### Maximum atomic spin moment and density of states near the Fermi level for a set of crystals that contain manganese

Calculated maximum atomic spin moment and density of states near the Fermi level are given for 9 crystals that contain manganese, using LDA as implemented in SIESTA. Before the present calculations, each structure was relaxed with PBE.

| crystal | structure | max. spin moment of an atom (μB) | DOS within 0.2 eV of the Fermi level (states/eV per atom) |
|---|---|---|---|
| MnZnTe2 | P-3m1 | 4.313 | 0.47 |
| MnFe2Ni3Pd2 | Pmm2 | 3.610 | 0.97 |
| MnFe2CoNi2 | P2/m | 3.144 | 0.86 |
| MnAlNi | P6_3/mmc | 2.937 | 0.70 |
| MnFe4Co2 | Fmm2 | 2.587 | 1.13 |
| Mn2GaSi | Pmn2_1 | 2.137 | 0.94 |
| MnCo2Ni | Pmm2 | 1.952 | 1.63 |
| Mn6SiGe | P4/mmm | 1.875 | 1.17 |
| MnCoB | Fmmm | 1.065 | 0.97 |

The data show a tendency for density of states near the Fermi level to be lower where maximum atomic spin moment is larger. For MnFe2Ni3Pd2 and MnAlNi, the trend is reversed: 3.610 μB against 2.937 μB in maximum atomic spin moment, but 0.97 states/eV per atom against 0.70 states/eV per atom in density of states near the Fermi level, so the density of states near the Fermi level of MnFe2Ni3Pd2 is higher. The trend is also broken by MnCo2Ni, whose maximum atomic spin moment (1.952 μB) is larger than that of MnCoB (1.065 μB) but whose density of states near the Fermi level (1.63 states/eV per atom) is higher than the 0.97 states/eV per atom found for MnCoB. Across the set, maximum atomic spin moment spans 1.065 μB (MnCoB) to 4.313 μB (MnZnTe2).